**Formation energy, mean nearest-neighbour distance, density of states near the Fermi level and band gap of crystals of space group P4/nmm that contain fluorine**

This table covers 7 crystals of space group P4/nmm that contain fluorine. Listed are formation energy, mean nearest-neighbour distance, density of states near the Fermi level and band gap, calculated at the PBEsol level with VASP.

```
crystal  formation energy (eV/atom)  mean nearest-neighbour distance (Å)  DOS within 0.2 eV of the Fermi level (states/eV per atom)  band gap (eV)
HgHF                          -0.39                                2.237                                                       0.18            0.0
In2PF                         -0.77                                2.533                                                       0.21            0.0
In2BiF                        -0.78                                2.779                                                       0.26            0.0
CaFeSbF                       -1.63                                2.452                                                       0.30            0.0
In2AsF                        -0.80                                2.604                                                       0.31            0.0
CaFePF                        -2.05                                2.245                                                       0.47            0.0
CaFeAsF                       -1.86                                2.309                                                       0.49            0.0
```

The table shows a tendency for formation energy to be lower where density of states near the Fermi level is higher. The tendency does not hold for In2AsF and CaFeSbF. With density of states near the Fermi level values of 0.31 states/eV per atom and 0.30 states/eV per atom, the formation energy of In2AsF is higher: -0.80 eV/atom against -1.63 eV/atom. Of the crystals, 3 contain calcium. Their formation energy averages -1.85 eV/atom, against -0.69 eV/atom for the remainder.